A survey of crystals that contain nickel: computed volume per atom, maximum zone-centre phonon frequency without LO shift and bulk modulus

Gathered in the table are 11 crystals that contain nickel, together with their volume per atom, maximum zone-centre phonon frequency without LO shift and bulk modulus as calculated with UPET using PET-OMat-S.

\begin{tabular}{lrrr}
\hline
crystal & volume per atom (Å³) & max. phonon at Γ, no LO shift (cm⁻¹) & bulk modulus (GPa) \\
\hline
Fe3Ni5Pt2 (C2/m) & 11.668 & 279 & 259 \\
TaVNi4 (Pmmn) & 12.396 & 298 & 203 \\
La2AlNiO6 (P4/mmm) & 11.265 & 653 & 174 \\
Al8Ni6CuPt (Pmmm) & 12.517 & 367 & 155 \\
NiRuSi4 (R-3m) & 14.340 & 344 & 150 \\
NaNi4Sb12 (Im-3) & 23.544 & 200 & 75 \\
GdNi2Si3 (P6/mmm) & 14.324 & 441 & 132 \\
Ni3HgC (Pm-3m) & 11.613 & 478 & 190 \\
Co3Ni3Cu2 (Pmm2) & 11.066 & 289 & 182 \\
Ti2Ta2Co5Ni (P4mm) & 13.255 & 273 & 179 \\
ThNiPb (P-62m) & 22.821 & 155 & 92 \\
\hline
\end{tabular}

In most of these crystals a higher bulk modulus is matched by a smaller volume per atom, although this holds as a tendency rather than a rule. A counterexample is provided by Fe3Ni5Pt2, whose bulk modulus is higher than that of Co3Ni3Cu2 (259 GPa against 182 GPa) while its volume per atom is larger (11.668 Å³ against 11.066 Å³). Another case runs against the tendency. Although the bulk modulus of TaVNi4 (203 GPa) is higher than that of La2AlNiO6 (174 GPa), its volume per atom, at 12.396 Å³, is larger than the 11.265 Å³ found for La2AlNiO6. The bulk modulus spans the range from 75 GPa for NaNi4Sb12 to 259 GPa for Fe3Ni5Pt2.